The table below lists the density of states near the Fermi level, change in volume per atom and distance to the site's neighbours of 12 point defects in crystals that contain titanium, calculated with r2SCAN in GPAW.

```
crystal    crystal structure                     defect  DOS within 0.4 eV of the Fermi level (states/eV per atom)  change in volume (%)  mean distance to neighbours (Å)
Ti3SiC2             P6_3/mmc                      25% N                                                       0.34                -1.566                           2.1276
Ti2CuAu                 P4mm                     25% Zr                                                       0.55                 5.132                           2.9816
Ti                    P6/mmm                   5.56% Sc                                                       1.02                 1.637                           2.9134
TiH                rock salt  W-doped, cell of 32 atoms                                                       0.71                -0.157                           2.0025
Zr3Ti5Si8                 Pm                     20% Ag                                                       0.48                 2.122                           2.7536
Ti3NbN4                 Cmmm                      25% C                                                       0.35                 1.585                           2.1255
Ti3Ta2Si3               Ama2                     25% Sc                                                       0.60                 2.047                           3.0603
TiCo2            cubic Laves                     25% Zr                                                       1.30                 3.156                           2.8214
TiB2                  P6/mmm                   12.5% Nb                                                       0.17                 1.026                           2.4048
Ti5Si3              P6_3/mcm                   16.7% Ge                                                       0.64                 0.712                           2.7368
ZrTiSi2               Pmn2_1                     25% Ta                                                       0.36                 0.103                           2.6636
TiGe2                   Fddd                     25% Hf                                                       0.34                 2.960                           2.8394
```

Of all entries, Ti2CuAu with 25% Zr has the largest change in volume per atom and Ti3SiC2 with 25% N the smallest change in volume per atom, at 5.132 % and -1.566 % respectively. The data suggest a general tendency: where the change in volume per atom is larger, the distance to the site's neighbours is usually larger too. One departure from the trend concerns Ti3NbN4 with 25% C and ZrTiSi2 with 25% Ta. With 1.585 % against 0.103 %, Ti3NbN4 with 25% C has the larger change in volume per atom, but its distance to the site's neighbours (2.1255 Å) is smaller than that of ZrTiSi2 with 25% Ta (2.6636 Å). The 5 crystals that contain silicon have a mean change in volume per atom of 0.684 %, compared with 2.191 % for the remaining ones.